# Table of density, volume per atom and shear modulus for crystals of space group Cm

This table holds calculated density, volume per atom and shear modulus for 12 crystals of space group Cm, obtained with PET-OMAD-S in UPET.

```
crystal      density (g/cm³)  volume per atom (Å³)  shear modulus (GPa)
AlGaIn3Sb5               5.4                32.145                22.74
V2W2B3C                 11.4                 9.397               195.40
Ga3InBi2SbP              6.4                29.036                20.56
Al6AsP5                  2.6                20.843                41.49
AlIn4As4P                5.1                26.433                27.00
Ge7Pb3C2                 7.1                22.443                 9.41
Si2GeSnPbC3              6.5                15.770                63.49
Zn2TeSe                  5.6                25.079                25.14
TiWN                    11.5                11.860               122.03
GaInSb2                  5.6                31.468                22.33
TaWSi2Ge2               10.7                14.633               130.04
GaInN2                   6.6                13.341                70.78
```

At the top of the range in shear modulus stood V2W2B3C with 195.40 GPa, and at the bottom Ge7Pb3C2 with 9.41 GPa. Where the volume per atom was larger, the shear modulus was usually lower. AlGaIn3Sb5 and Ge7Pb3C2 went against this. AlGaIn3Sb5 had the larger volume per atom, 32.145 Å³ against 22.443 Å³, but its shear modulus, 22.74 GPa, was higher than the 9.41 GPa of Ge7Pb3C2. The mean shear modulus was 149.16 GPa for the 3 crystals that contain tungsten, against 33.66 GPa for the rest.